Here you find 10 crystals of space group F222 that contain germanium. For each of them, the lattice parameter b, mean nearest-neighbour distance and lattice parameter c were calculated with r2SCAN in GPAW, and the table shows the results.

```
crystal      b (Å)  mean nearest-neighbour distance (Å)  c (Å)
ZrSiGe      8.8259                                2.693   9.07
TiNbGe4     8.6677                                2.626   8.81
TaSiGe      8.6897                                2.566   8.78
TiNbSi2Ge2  8.4948                                2.587   8.73
NbMoSi2Ge2  8.6224                                2.560   8.68
TiTaSi2Ge2  8.5089                                2.574   8.68
TiSiGe      8.4232                                2.580   8.65
TiMoSi2Ge2  8.5012                                2.542   8.60
TiVSi2Ge2   8.3157                                2.539   8.56
VMoSi2Ge2   8.4386                                2.518   8.54
```

In most cases, the crystals whose lattice parameter c is larger are also those whose mean nearest-neighbour distance is larger. Not every pair fits. Take TaSiGe (lattice parameter c 8.78 Å, mean nearest-neighbour distance 2.566 Å) and TiSiGe (lattice parameter c 8.65 Å, mean nearest-neighbour distance 2.580 Å): TaSiGe has the larger lattice parameter c, yet its mean nearest-neighbour distance is smaller. The series TiVSi2Ge2 2.539 Å, TiNbSi2Ge2 2.587 Å, TiTaSi2Ge2 2.574 Å replaces one element by the next one down its group, yet the mean nearest-neighbour distance goes up at some steps and down at others. The mean nearest-neighbour distance ranges from 2.518 Å for VMoSi2Ge2 to 2.693 Å for ZrSiGe.